**Results on Debye temperature and lattice parameter a for crystals of space group P1**

This report covers 17 crystals of space group P1. Their Debye temperature and lattice parameter a were obtained from MACE-MPA-0+D3(BJ) calculations carried out in MACE and are given in the following table. The mean atomic mass listed in the table is not a result of the calculations but follows directly from the chemical formula.

| crystal | mean atomic mass (u) | elastic Debye temperature (K) | a (Å) |
|---|---|---|---|
| MgZn5Hg2Te4S4 | 86.9 | 180 | 7.3031 |
| Cs2BiSbO4 | 82.6 | 167 | 7.1917 |
| Al2GaSbAsP | 58.6 | 337 | 7.0107 |
| NaLiY2S4 | 42.0 | 397 | 6.6757 |
| Cd5Hg3Te6SeS | 127.5 | 144 | 6.3890 |
| Zn2Ag4Si2S7O | 53.7 | 225 | 6.3742 |
| AlGa5In2O12 | 39.9 | 482 | 6.2686 |
| Al5GaIn2O12 | 31.3 | 592 | 6.1400 |
| Hg2GeSnAs3P | 106.0 | 160 | 6.0930 |
| AlIn5WO12 | 51.4 | 428 | 6.0487 |
| In2CdSeS3 | 73.9 | 218 | 5.6822 |
| Ge2SnS4O2 | 47.1 | 241 | 5.5772 |
| Ca2Al7GaO14 | 23.4 | 540 | 5.4779 |
| AlGa2In3N6 | 49.6 | 465 | 5.4277 |
| ZrSi3Ge2O12 | 28.5 | 361 | 5.1257 |
| SiGe2SnO8 | 35.0 | 309 | 5.0293 |
| Al5In3O12 | 33.6 | 662 | 5.0204 |

The values of Debye temperature are bounded by those of Al5In3O12 and Cd5Hg3Te6SeS, at 662 K and 144 K respectively. On the whole, mean atomic mass and Debye temperature move in opposite directions across the table, although individual crystals depart from this. The comparison of AlGa5In2O12 with ZrSi3Ge2O12 runs against this tendency. Although the mean atomic mass of AlGa5In2O12 is higher, at 39.9 u compared with 28.5 u, its Debye temperature of 482 K is higher than the 361 K of ZrSi3Ge2O12. A similar departure is observed when AlIn5WO12 is compared with SiGe2SnO8. The mean atomic mass is higher for AlIn5WO12 (51.4 u) than for SiGe2SnO8 (35.0 u), whereas the Debye temperature of AlIn5WO12 (428 K) is higher than that of SiGe2SnO8 (309 K). Taking separately the 7 crystals that contain aluminium, one obtains a mean Debye temperature of 501 K. The other crystals give a mean of 240 K.